This table holds density of states near the Fermi level and volume per atom of 15 crystals of space group P6_3/mmc. None of it is measured. I calculated everything with PBEsol in the unnamed plane-wave code.

| crystal | DOS within 0.2 eV of the Fermi level (states/eV per atom) | volume per atom (Å³) |
|---|---|---|
| TiC | 0.122 | 11.808 |
| Zr2CS | 0.194 | 15.026 |
| Ta2AlC | 0.335 | 14.113 |
| Mn3Ga | 1.501 | 11.335 |
| NaLiTe2 | 0.114 | 27.372 |
| Nb2GeC | 0.386 | 14.062 |
| Ga2CS | 0.173 | 12.964 |
| TiAg3 | 1.058 | 16.650 |
| Sc2BiP | 0.660 | 21.651 |
| Ti2Sn | 0.605 | 17.697 |
| Zr2GaC | 0.369 | 16.600 |
| MnAl2Si | 0.435 | 13.538 |
| Fe3Re | 1.003 | 10.966 |
| CaCuAs | 0.145 | 19.302 |
| Zn3Pt2 | 0.345 | 16.762 |

Sorting by volume per atom gives no clear order in the density of states near the Fermi level. Mn3Ga has the highest density of states near the Fermi level in the table, 1.501 states/eV per atom. NaLiTe2 has the lowest, 0.114 states/eV per atom.